We calculated the density and mean nearest-neighbour distance of 16 crystals that contain cadmium. The calculations used PBE+D3(BJ) and were run in SIESTA. The mean atomic mass comes from the formula, not from the calculations.

| crystal | density (g/cm³) | mean atomic mass (u) | mean nearest-neighbour distance (Å) |
|---|---|---|---|
| CdHg4Se5 (I-4m2) | 7.340 | 131.0 | 2.6769 |
| MgCd3O4 (Pm-3m) | 7.001 | 53.2 | 2.3280 |
| HgCdTe2 (R3m) | 6.731 | 142.1 | 2.8306 |
| CdO (zinc blende) | 6.370 | 64.2 | 2.2153 |
| ZnCdO2 (Pmc2_1) | 6.136 | 52.4 | 2.0390 |
| ZnCdAs4 (F222) | 5.801 | 79.6 | 2.5235 |
| Cd2TeSe (R3m) | 5.747 | 107.8 | 2.6809 |
| ZnCdHgS3 (P3m1) | 5.513 | 79.1 | 2.4541 |
| Cd2TeS (P6_3mc) | 5.466 | 96.1 | 2.5948 |
| Cd3TeSeS (Cc) | 5.378 | 96.0 | 2.6154 |
| CaCd2P2 (P-3m1) | 4.986 | 65.4 | 2.6830 |
| ZnCdSeS (P3m1) | 4.936 | 72.2 | 2.4694 |
| MgCdTe2 (P3m1) | 4.754 | 98.0 | 2.8029 |
| ZnCd3S4 (Cm) | 4.623 | 66.4 | 2.4454 |
| Cs2CdCl4 (I4/mmm) | 3.667 | 74.3 | 2.8577 |
| MgZnCdS3 (Cmc2_1) | 3.648 | 49.7 | 2.4175 |

The mean nearest-neighbour distance and the mean atomic mass tend to rise together. A larger mean nearest-neighbour distance usually comes with a higher mean atomic mass. CaCd2P2 and ZnCdAs4 go against this. CaCd2P2 has a larger mean nearest-neighbour distance (2.6830 Å against 2.5235 Å), yet its mean atomic mass is lower (65.4 u against 79.6 u). Cs2CdCl4 and CdHg4Se5 also break the trend. Cs2CdCl4 has the larger mean nearest-neighbour distance (2.8577 Å against 2.6769 Å), but its mean atomic mass is lower (74.3 u against 131.0 u).